This brief covers 17 crystals of space group C2/m. The formation energies in the table come from my MACE-MPA-0+D3(BJ) calculations in MACE 0.3.16. Mean atomic masses come from the chemical formulas and are not part of the computed results.

| crystal | formation energy (eV/atom) | mean atomic mass (u) |
|---|---|---|
| BiSbTe2Se | -0.2706 | 132.98 |
| Bi4PClO4 | -1.1010 | 96.63 |
| GeSnSe4 | -0.2967 | 84.54 |
| InCuBr4 | -0.8571 | 83.00 |
| ZrHf4S10 | -1.6891 | 75.05 |
| In2Ag3BiO6 | -1.1013 | 71.52 |
| ZnPbO3 | -1.2261 | 64.12 |
| GaInS2 | -0.6546 | 62.17 |
| Hf3GeO8 | -3.2442 | 61.34 |
| Y2O3 | -3.7590 | 45.16 |
| LaSc4InN6 | -1.5491 | 43.13 |
| SiSn3O8 | -2.1132 | 42.68 |
| Y2ScCu3O6 | -2.4829 | 42.45 |
| Sc2AlIn2N5 | -0.9960 | 41.66 |
| Sc2InCu3O6 | -2.0721 | 40.95 |
| ZrTiO4 | -3.3519 | 33.85 |
| ScAlCu2O4 | -2.3204 | 32.88 |

I find the highest formation energy for BiSbTe2Se (-0.2706 eV/atom) and the lowest for Y2O3 (-3.7590 eV/atom). The mean atomic mass and the formation energy tend to rise together in this table. Compare ZrHf4S10 with Sc2AlIn2N5: ZrHf4S10 has the higher mean atomic mass (75.05 u versus 41.66 u), but a formation energy (-1.6891 eV/atom) that is lower than that of Sc2AlIn2N5 (-0.9960 eV/atom). With mean atomic masses of 42.45 u and 41.66 u, Y2ScCu3O6 and Sc2AlIn2N5 are almost alike. Their formation energies, -2.4829 eV/atom and -0.9960 eV/atom, are not. The 10 crystals that contain oxygen have a mean formation energy of -2.2772 eV/atom. The others average -0.9019 eV/atom.

Whether each crystal here can actually be made is beyond what these calculations show. Some exist only on paper.